For 9 crystals that contain gallium, the minimum direct gaps were calculated with PW91, using SIESTA 5.4.2, and the results are collected in the table. The structures used here had been relaxed beforehand with a different method, PBE. The column of mean atomic mass comes from the formula, not from the calculations.

```
crystal     structure  minimum direct gap (eV)  mean atomic mass (u)
AlGaBP3        C222_1                    1.403                 33.41
Al2GaInN4          Pm                    1.694                 36.82
Li3Al2GaO6       P31m                    1.274                 20.04
LiGaO2         Pna2_1                    3.196                 27.17
YScGaN3          P3m1                    1.831                 40.93
LaGaO3           R-3c                    3.372                 51.33
AlGa3AsP3        Amm2                    1.312                 50.50
GaInP2            R3m                    0.589                 61.62
ScGaN2           Pmmn                    1.516                 35.67
```

The mean atomic mass and the minimum direct gap show no clear relation in this table.